For 7 crystals of space group P-4m2, we calculated the volume per atom, density and net spin moment per atom with rVV10, using the unnamed plane-wave code. The results are collected in the following table.

| crystal | volume per atom (Å³) | density (g/cm³) | net moment per atom (μB) |
|---|---|---|---|
| ZnCoTe2 | 25.988 | 6.1 | 0.00 |
| ZnCoS2 | 19.152 | 4.1 | 0.00 |
| TiAl2GaSb4 | 30.983 | 4.4 | 0.12 |
| CoCuSe2 | 19.652 | 5.9 | 0.51 |
| TiAl2GaAs4 | 24.296 | 4.0 | 0.12 |
| TiAl2GaSb2As2 | 27.424 | 4.3 | 0.12 |
| CdCoSe2 | 24.255 | 5.6 | 0.73 |

In this table, the net spin moment per atom and the volume per atom show no clear relation. If you take only the 3 crystals that contain titanium, the mean volume per atom is 27.568 Å³, compared with 22.262 Å³ for the rest.

Keep in mind that calculations like these don't show whether all of these crystals can actually be made. Some of them exist only on paper.